This table gives calculated values of the densities of states near the Fermi level for 13 crystals that contain molybdenum, obtained with optB88-vdW in CP2K 2026.2. The crystal structures were relaxed beforehand with PBEsol. No calculation is involved in the mean atomic mass, which follows from the composition given by the formula.

| crystal | structure | DOS within 0.2 eV of the Fermi level (states/eV per atom) | mean atomic mass (u) |
|---|---|---|---|
| AlMo3 | R-3m | 0.83 | 79 |
| VMoN2 | P-6m2 | 0.53 | 44 |
| MoSiGe | I4mm | 0.13 | 66 |
| W3MoC4 | Imm2 | 0.16 | 87 |
| Ta2W3Mo | Cmm2 | 0.51 | 168 |
| CrMo3N4 | P-6m2 | 0.52 | 49 |
| Ta2Mo | CdI2 type | 0.92 | 153 |
| NbMoN2 | P-6m2 | 0.41 | 54 |
| TiAl4Mo | Amm2 | 0.65 | 42 |
| Ta2VMoC2 | P3m1 | 0.42 | 89 |
| TiNbMo2 | Heusler | 1.04 | 83 |
| Zr3Mo2N5 | R-3m | 0.49 | 54 |
| Nb2Mo | CdI2 type | 0.79 | 94 |

Here the mean atomic mass and the density of states near the Fermi level do not vary together in any recognizable way. TiNbMo2 has the highest density of states near the Fermi level in the table (1.04 states/eV per atom). The lowest density of states near the Fermi level is found for MoSiGe (0.13 states/eV per atom).